### Crystals that contain carbon with their calculated minimum direct gaps

This table gives calculated minimum direct gaps for 6 crystals that contain carbon. The method is LDA, and the calculations were done in Elk 10.4.9. The structures come from an earlier relaxation with rev-vdW-DF2. The mean atomic mass is taken from the formula of each crystal. It is not a result of the calculations.

```
crystal	structure	mean atomic mass (u)	minimum direct gap (eV)
SiC	P6_3/mmc	20	0.914
SiC	P-6m2	20	1.806
SiC	zinc blende	20	4.500
GeSiC2	P-6m2	31	1.573
GeC	P6_3/mmc	42	0.489
SiSnC2	P-6m2	43	0.704
```

The minimum direct gap is largest for SiC (zinc blende), at 4.500 eV, and smallest for GeC, at 0.489 eV. In most pairs of crystals, the one with the higher mean atomic mass has the smaller minimum direct gap. Not every crystal fits. GeSiC2 has the higher mean atomic mass (31 u, against 20 u for SiC (P6_3/mmc)) but the larger minimum direct gap (1.573 eV, against 0.914 eV).